**Sheets that contain bismuth: ionisation energy and minimum direct gap**

For 11 sheets that contain bismuth, ionisation energy and minimum direct gap were calculated with PBE0@PBE in GPAW 26.7.0, and the table gives the results. Before these calculations, all structures had been relaxed with PBE+D3(BJ).

| crystal | form | ionisation energy (eV) | minimum direct gap (eV) |
|---|---|---|---|
| Bi5SbTe9 | 2 layers | 5.3 | 1.3 |
| BiSb3Te4Se2 | single layer | 5.5 | 1.9 |
| Bi2Te2S | 2 layers | 5.5 | 1.4 |
| BiSbTe2S | single layer | 5.6 | 2.1 |
| BiSbTeSe2 | parallel, Se over Te | 5.7 | 1.5 |
| Bi2Te2Se | single layer | 6.0 | 2.3 |
| Bi4Se3S3 | single layer | 6.8 | 2.5 |
| BiSbI6 | single layer | 7.0 | 3.8 |
| BiSbBr6 | 2 layers | 7.6 | 3.9 |
| LiBiBr2Cl2 | 3 layers | 7.7 | 4.5 |
| CdBiClO2 | single layer | 8.2 | 5.1 |

Ionisation energy ranges from 5.3 eV for Bi5SbTe9 to 8.2 eV for CdBiClO2. A higher ionisation energy tends to go with a larger minimum direct gap, though not without exceptions. BiSbTeSe2 and BiSb3Te4Se2 go against this tendency. The ionisation energy of BiSbTeSe2 is 5.7 eV and that of BiSb3Te4Se2 is 5.5 eV, but the minimum direct gap of BiSbTeSe2, 1.5 eV, is smaller than that of BiSb3Te4Se2, 1.9 eV. Mean ionisation energy: 5.6 eV for the 6 crystals that contain tellurium, 7.5 eV for the others.